**Crystals that contain phosphorus: calculated density and elastic constant C12**

Calculations with GPAW 26.7.0 at the PBE level yielded the density and elastic constant C12 reported below for 9 crystals that contain phosphorus.

| crystal | structure | density (g/cm³) | C12 (GPa) |
|---|---|---|---|
| Nb2BP | P6_3/mmc | 6.678 | 119.79 |
| Y4PTe3 | Pm-3m | 5.780 | 17.56 |
| AlInP2 | P-4m2 | 3.614 | 30.25 |
| Y4P2S3 | P-43m | 3.212 | 34.72 |
| Al2InP3 | P3m1 | 3.204 | 47.10 |
| SrMg2P2 | P-3m1 | 2.810 | 32.32 |
| Al4AsP3 | P-4m2 | 2.655 | 31.06 |
| Al5AsP4 | I-4 | 2.586 | 49.00 |
| Na3P | P6_3/mmc | 1.756 | 20.71 |

Comparing the density with the elastic constant C12, we find no clear trend in this table. Of all entries, Nb2BP shows the highest elastic constant C12, 119.79 GPa, and Y4PTe3 the lowest, 17.56 GPa.

Compared with measurement, PBE usually gives slightly larger volumes and thus slightly too low densities.